Here are the Poisson's ratio, elastic constant C33 and Young's modulus of 8 crystals of space group R-3m, as obtained from PET-OMat-S calculations with UPET 0.3.1.

| crystal | Poisson's ratio | C33 (GPa) | Young's modulus (GPa) |
|---|---|---|---|
| NaAgCl2 | 0.3779 | 42.6 | 23.33 |
| LaTlSe2 | 0.2706 | 49.0 | 46.91 |
| Zr2FeAu3 | 0.3746 | 208.3 | 104.29 |
| NiCu2Ag | 0.3450 | 220.5 | 126.77 |
| ZnPdO2 | 0.3318 | 469.6 | 134.63 |
| Y6ScInN8 | 0.2300 | 312.6 | 257.06 |
| Ta2CrC2 | 0.2643 | 394.1 | 321.05 |
| LuNbC2 | 0.2061 | 371.2 | 366.68 |

There is a tendency for the Poisson's ratio to be lower where the Young's modulus is higher. An exception to this is NiCu2Ag compared with LaTlSe2. Its Young's modulus is higher (126.77 GPa against 46.91 GPa), and still its Poisson's ratio (0.3450) is higher than that of LaTlSe2 (0.2706). Of all entries, NaAgCl2 has the highest Poisson's ratio (0.3779), while the Poisson's ratio of LuNbC2 is lowest (0.2061).